## A table of maximum shift of a host atom, defect formation energy and maximum gap near the Fermi level for lithium interstitials

For this exercise we take 8 lithium interstitials and tabulate their maximum shift of a host atom, defect formation energy and maximum gap near the Fermi level, values that were calculated with PBE using the unnamed code.

| crystal | crystal structure | defect | max. shift of a host atom (Å) | defect formation energy (eV) | max. gap near the Fermi level (eV) |
|---|---|---|---|---|---|
| Gd2O3 | Ia-3 | Li interstitial, cell of 41 atoms | 0.2 | 0.8 | 2.84 |
| LiF | rock salt | Li interstitial, cell of 55 atoms | 0.4 | 4.8 | 8.76 |
| ZnCr2O4 | I4_1/amd | Li interstitial, cell of 29 atoms | 0.3 | 1.3 | 1.21 |
| GaBO3 | R-3c | Li interstitial, cell of 41 atoms | 0.4 | 1.7 | 3.60 |
| Li2TaNbO6 | R3 | Li interstitial, cell of 41 atoms | 0.4 | -0.4 | 3.11 |
| InAlN2 | P3m1 | Li interstitial, +1.5% biaxial strain in the (0001) plane, cell of 37 atoms | 0.1 | 0.9 | 0.91 |
| SiO2 | P6_322 | Li interstitial, cell of 37 atoms | 0.5 | 1.7 | 5.11 |
| Al2O3 | Pbcn | Li interstitial, cell of 41 atoms | 0.3 | 5.5 | 5.24 |

Of all the crystals in the table, the Li interstitial in LiF has the largest maximum gap near the Fermi level, 8.76 eV, and the Li interstitial in InAlN2 the smallest, 0.91 eV. Broadly speaking, the crystals with a higher defect formation energy are also those with a larger maximum gap near the Fermi level, though the link is a tendency rather than a rule. One exception is the Li interstitial in ZnCr2O4 compared with the Li interstitial in Li2TaNbO6. Its defect formation energy of 1.3 eV exceeds the -0.4 eV of the Li interstitial in Li2TaNbO6, while its maximum gap near the Fermi level of 1.21 eV is smaller than the 3.11 eV of the Li interstitial in Li2TaNbO6.

The defects are neutral, and their energies refer to atoms exchanged with the pure elements.